## Computed minimum direct gaps of crystals that contain carbon

Using VASP at the HSE06 level, we obtain the minimum direct gaps of 9 crystals that contain carbon, listed in the table. A relaxation with rev-vdW-DF2 precedes these calculations and fixes the structures. The mean atomic mass does not come from the calculations. It follows from the formula.

```json
[
  {"crystal": "SiC (P6_3mc)", "minimum direct gap (eV)": 4.2, "mean atomic mass (u)": 20},
  {"crystal": "GeSiC2 (P-6m2)", "minimum direct gap (eV)": 1.2, "mean atomic mass (u)": 31},
  {"crystal": "SiC (zinc blende)", "minimum direct gap (eV)": 5.7, "mean atomic mass (u)": 20},
  {"crystal": "SiC (P-6m2)", "minimum direct gap (eV)": 2.6, "mean atomic mass (u)": 20},
  {"crystal": "Al2TlPC (P4mm)", "minimum direct gap (eV)": 1.4, "mean atomic mass (u)": 60},
  {"crystal": "SrSnCO (P3m1)", "minimum direct gap (eV)": 1.4, "mean atomic mass (u)": 59},
  {"crystal": "CO (P2_13)", "minimum direct gap (eV)": 7.9, "mean atomic mass (u)": 14},
  {"crystal": "SiC (wurtzite)", "minimum direct gap (eV)": 5.1, "mean atomic mass (u)": 20},
  {"crystal": "SiC (P6_3/mmc)", "minimum direct gap (eV)": 1.6, "mean atomic mass (u)": 20}
]
```

Sorting by mean atomic mass, we find that the minimum direct gap mostly falls as the mean atomic mass rises. A case that does not fit is the comparison of Al2TlPC (mean atomic mass 60 u, minimum direct gap 1.4 eV) with GeSiC2 (mean atomic mass 31 u, minimum direct gap 1.2 eV), where the higher mean atomic mass is accompanied by a larger minimum direct gap. The minimum direct gap is largest for CO, at 7.9 eV, and smallest for GeSiC2, at 1.2 eV.